# Band gap and elastic constant C12 for crystals that contain lead

The table below lists the band gap and elastic constant C12 of 7 crystals that contain lead, calculated with PW91 in SIESTA 5.4.2.

```
crystal	band gap (eV)	C12 (GPa)
Pt3Pb (Cu3Au type)	0.0	149.86
Ge2PbC (P-6m2)	0.0	34.88
Ba2SnPbO6 (P4/mmm)	0.0	53.07
Si2PbC3 (P3m1)	0.4	70.19
PbSe (rock salt)	0.6	11.24
PbZrO3 (cubic perovskite)	2.3	90.34
HfPbO3 (cubic perovskite)	2.4	88.93
```

Averaged over the 3 crystals that contain oxygen, the band gap is 1.6 eV, compared with 0.2 eV for the rest. Sorting the entries by elastic constant C12 gives no recognizable pattern in the band gap.